A table of mean nearest-neighbour distance and formation energy for crystals of space group R-3m

Each row is one of 13 crystals of space group R-3m, with its mean nearest-neighbour distance and formation energy as calculated with r2SCAN+rVV10 in the unnamed code.

```
crystal     mean nearest-neighbour distance (Å)  formation energy (eV/atom)
SnPbSe2                                    3.02                      -0.553
AgSn2                                      2.85                       0.110
Sc2SnTe4                                   2.95                      -1.049
CoNiSi4                                    2.29                      -0.443
BaHgO2                                     2.14                      -1.794
NiBr2                                      2.54                      -0.902
Sc2PbTe4                                   2.96                      -1.110
CuPdSi4                                    2.42                       0.034
Sc2GeTe4                                   2.89                      -0.984
Bi3Se4                                     2.90                      -0.340
P4Te3                                      2.65                       0.257
Ba4CdHgSn2                                 3.62                      -0.701
Bi4Te3                                     3.09                      -0.191
```

Nothing in the table has a mean nearest-neighbour distance above that of Ba4CdHgSn2, 3.62 Å, or below that of BaHgO2, 2.14 Å. Knowing the formation energy of one of these crystals wouldn't let us guess its mean nearest-neighbour distance with any confidence.